Calculated density and volume per atom for crystals of space group P4/nmm

This table gathers the density and volume per atom of 8 crystals of space group P4/nmm, all computed at the PBE level with VASP 6.6.1.

| crystal | density (g/cm³) | volume per atom (Å³) |
|---|---|---|
| Mg3SiO5 | 3.1 | 10.722 |
| TaMoN | 12.9 | 12.511 |
| NaFeAs | 4.7 | 18.195 |
| LaPt2Si2 | 10.5 | 18.486 |
| CoNiSn4 | 8.1 | 20.353 |
| SrClF | 3.8 | 20.456 |
| BaHBr | 4.7 | 25.801 |
| GaBi | 8.4 | 27.507 |

No consistent connection between volume per atom and density can be read from these values. A crystal's density is simply the average mass of its atoms divided by the volume each atom occupies. If the mass is given in u and the volume in Å³, a factor of 1.6605 converts the result to g/cm³. Similar volumes per atom of 20.353 Å³ and 20.456 Å³ conceal a clear difference in density between CoNiSn4 and SrClF: 8.1 g/cm³ compared with 3.8 g/cm³.